### Computed defect formation energy, outward shift of the neighbours and maximum shift of a host atom of tantalum vacancies

We run UPET with PET-OMat-S on 6 tantalum vacancies and report their calculated defect formation energy, outward shift of the neighbours and maximum shift of a host atom in the table.

| crystal | crystal structure | defect | defect formation energy (eV) | mean outward shift of neighbours (Å) | max. shift of a host atom (Å) |
|---|---|---|---|---|---|
| Ti3TaSi4 | Pmmm | Ta vacancy, cell of 31 atoms | 1.5 | −0.05 | 0.1 |
| Ta2NbRu3 | P4/mmm | Ta vacancy, cell of 23 atoms | 1.7 | −0.02 | 0.1 |
| Ta2Nb2AsP3 | Cm | Ta vacancy (next to 6 P), cell of 23 atoms | 3.4 | −0.02 | 0.1 |
| TiTa3C4 | Pmmm | Ta vacancy (site 1 of 2), cell of 31 atoms | 4.3 | 0.03 | 0.1 |
| TaWMo2C4 | P3m1 | Ta vacancy, cell of 31 atoms | 5.0 | 0.07 | 0.1 |
| NaLiTa2O6 | R3 | Ta vacancy (site 1 of 2), cell of 39 atoms | 17.0 | −0.20 | 0.8 |

At 0.07 Å, the outward shift of the neighbours of the Ta vacancy in TaWMo2C4 exceeds that of every other crystal here, and at −0.20 Å, the outward shift of the neighbours of the Ta vacancy in NaLiTa2O6 falls below all the rest. Where the maximum shift of a host atom is larger, the outward shift of the neighbours is usually smaller. The energies given are for neutral defects and for exchange of atoms with the pure elements.